Listed below are the Debye temperature, shear modulus and density of 17 crystals that contain nitrogen, as calculated with MACE-MPA-0 in MACE.

```
crystal        structure  elastic Debye temperature (K)  shear modulus (GPa)  density (g/cm³)
ZrW5N6              C2/m                         385.78                 89.8             13.8
HfWMo2N4            P3m1                         553.02                159.8             12.0
Hf2CrN3             C2/c                         435.77                 97.1             11.6
Ta2Nb2CN3           C2/m                         563.56                162.3             11.4
ZrHf2TiN4             Cm                         537.67                133.9             10.1
Ta2Nb3VN6             P3                         438.18                 82.2              9.7
HfIn3N4            Pm-3m                         388.74                 69.8              9.3
Ti2TaN3               Cm                         623.82                143.1              8.7
Li2TaBiN4           C2/m                         380.08                 54.9              8.0
Ga4InN5             R-3m                         562.91                101.8              7.4
ScIn2N3           Cmc2_1                         381.09                 45.8              5.6
YScAlInN4             Cm                         536.68                 77.8              5.5
ScGaInN3              Cm                         425.65                 50.3              5.4
SiGe3Sn4N8            P1                         260.13                 20.9              5.2
GaInB2N4              Pm                         489.80                 52.8              5.0
LiZnN       half-Heusler                         627.13                 80.7              4.9
SrLi4N2         I4_1/amd                         444.15                 25.3              2.4
```

The Debye temperature is highest for LiZnN (627.13 K) and lowest for SiGe3Sn4N8 (260.13 K). Crystals with a higher Debye temperature mostly have a higher shear modulus as well. This does not hold for GaInB2N4 and ZrW5N6. The Debye temperature of GaInB2N4 is higher (489.80 K against 385.78 K), but its shear modulus of 52.8 GPa is lower than the 89.8 GPa of ZrW5N6.